### Band gaps of crystals that contain lutetium

Calculations with PW91 in GPAW 26.7.0 gave the band gaps of 17 crystals that contain lutetium shown in the table. Input structures: relaxed with PBEsol. The mean atomic mass listed for each crystal follows directly from its formula.

| crystal | band gap (eV) | mean atomic mass (u) |
|---|---|---|
| LaLuB6C6 (R3m) | 0.0 | 32.2 |
| CeLuB6C6 (R3m) | 0.0 | 32.3 |
| Lu2Ni12P7 (P-6) | 0.0 | 60.5 |
| LaLuCO (R3m) | 0.0 | 85.5 |
| LuTeF (R-3m) | 0.3 | 107.2 |
| LuSeF (R-3m) | 1.6 | 91.0 |
| Lu2MgS4 (spinel) | 1.8 | 71.8 |
| LuTaO4 (P-4m2) | 2.0 | 70.0 |
| LuSF (R-3m) | 2.3 | 75.3 |
| Lu2MgS4 (I-42d) | 2.4 | 71.8 |
| LuTa2AlO8 (Immm) | 2.6 | 57.7 |
| LuScO3 (R3m) | 2.9 | 53.6 |
| LuOF (R-3m) | 3.6 | 70.0 |
| Lu2O3 (P-3m1) | 3.9 | 79.6 |
| LuScSi2O7 (C2) | 4.7 | 35.3 |
| CsLuCl4 (R-3m) | 4.8 | 74.9 |
| LuF3 (P-3m1) | 6.8 | 58.0 |

No clear dependence of band gap on mean atomic mass is apparent in these data. In the series LuOF 3.6 eV, LuSF 2.3 eV, LuSeF 1.6 eV, LuTeF 0.3 eV, one element is replaced by the next heavier member of its group, and band gap falls at each step. LuTa2AlO8 and LuF3 have nearly the same mean atomic mass (57.7 u and 58.0 u) but clearly different band gap (2.6 eV and 6.8 eV).